All values of effective electron mass, effective hole mass, band gap and formation energy in the table refer to 12 crystals of four elements and were computed with VASP 6.6.1 at the PBEsol level.

```
crystal       structure  electron mass (mₑ)  hole mass (mₑ)  band gap (eV)  formation energy (eV/atom)
CsRbGe2Cl6       P4/mmm                0.13           0.059            0.6                     −1.3562
AlGa5As4P2           P1                0.07           0.145            1.0                     −0.3604
Ba4BiPO            I4mm                0.17           0.222            0.5                     −1.5105
Mg3Zn3Cd2Se8       Cmm2                0.12           0.320            1.4                     −0.8344
YScAg2H8            I-4                0.44           0.361            0.8                     −0.2716
GaInSeS              Pm                0.30           0.429            0.8                     −0.4996
YSc6Ga3N10           Pm                0.41           0.480            0.8                     −1.4111
Cs2SnI3Cl3          R3m                0.28           0.575            0.8                     −1.3394
YAlIn2N4           P3m1                0.14           0.664            0.8                     −0.6631
Cs2LiGaH6         P-3m1                0.40           0.797            1.5                     −0.2358
LaScCdO4           I4mm                0.68           1.136            0.9                     −2.2807
Ag2WSnO6            R-3                0.59           1.967            1.7                     −1.3517
```

Among the crystals in the table, Ag2WSnO6 has the largest effective hole mass (1.967 mₑ), whereas CsRbGe2Cl6 has the smallest (0.059 mₑ). A larger effective electron mass is mostly found in crystals whose effective hole mass is also larger. This trend does not hold for every pair, however. Of YAlIn2N4 and YScAg2H8, YAlIn2N4 has the larger effective hole mass (0.664 mₑ against 0.361 mₑ), yet its effective electron mass (0.14 mₑ) is smaller than that of YScAg2H8 (0.44 mₑ).